Here we look at 10 crystals that contain nitrogen. For each one, SevenNet-l3i5 calculations in SevenNet gave the volume per atom, shear modulus, minimum optical phonon frequency and bulk modulus shown in the table.

| crystal | volume per atom (Å³) | shear modulus (GPa) | min. optical phonon at Γ (cm⁻¹) | bulk modulus (GPa) |
|---|---|---|---|---|
| Nb7CrN8 (P-3m1) | 10.9 | 129 | -230.6 | 263 |
| Zr2MoN3 (Immm) | 11.8 | 92 | -126.7 | 257 |
| Hf4CN3 (Pmmm) | 11.9 | 129 | 95.6 | 245 |
| Hf2TiCN2 (Imm2) | 11.4 | 138 | 114.2 | 240 |
| ZrHfN (Cmmm) | 16.0 | 56 | 38.3 | 172 |
| Ga4InN5 (Imm2) | 12.6 | 79 | 95.6 | 162 |
| Hf3Si3N8 (R3) | 11.7 | 69 | 81.5 | 157 |
| Sc3In5N8 (P-4) | 15.5 | 43 | 88.8 | 126 |
| Sc3In5N8 (P-42m) | 15.5 | 44 | 84.3 | 126 |
| NaAu2N (P4/mmm) | 21.2 | 18 | 64.0 | 69 |

Among these crystals, Nb7CrN8 has the smallest volume per atom (10.9 Å³) and NaAu2N the largest (21.2 Å³). Compare the shear modulus and volume per atom columns: a higher shear modulus tends to go with a smaller volume per atom. Hf3Si3N8 and Hf4CN3 break the rule: Hf4CN3 has a higher shear modulus (129 GPa against 69 GPa) and still a larger volume per atom (11.9 Å³ against 11.7 Å³).

When a phonon frequency in the table is negative, it is really imaginary. The structure is then not stable in the form given.